Using the unnamed code with PBEsol, Debye temperature, maximum atomic spin moment, maximum zone-centre phonon frequency without LO shift and density were computed for 6 crystals that contain oxygen, and these values make up the table below.

```
crystal           structure  elastic Debye temperature (K)  max. spin moment of an atom (μB)  max. phonon at Γ, no LO shift (cm⁻¹)  density (g/cm³)
MnCoC2O6                R-3                          541.2                              4.07                               1369.82             4.10
CaCo2O6               P-31m                          527.0                              1.12                                671.46             4.22
CaCr2O4            I4_1/amd                          471.6                              2.26                                665.17             4.55
La2TiInO6               R-3                          384.3                              0.57                                644.50             6.86
Ba2NbFeO6            P4/mmm                          513.3                              3.09                                601.35             6.62
TiBiO3     cubic perovskite                          347.3                              0.00                                537.18             8.40
```

- As a rule, though not without exceptions, a higher Debye temperature goes with a lower density in this table.
- Compare Ba2NbFeO6 with CaCr2O4. With 513.3 K against 471.6 K, Ba2NbFeO6 has the higher Debye temperature, and still its density is higher: 6.62 g/cm³ against 4.55 g/cm³.
- Of all entries, MnCoC2O6 shows the highest Debye temperature (541.2 K), while TiBiO3 shows the lowest (347.3 K).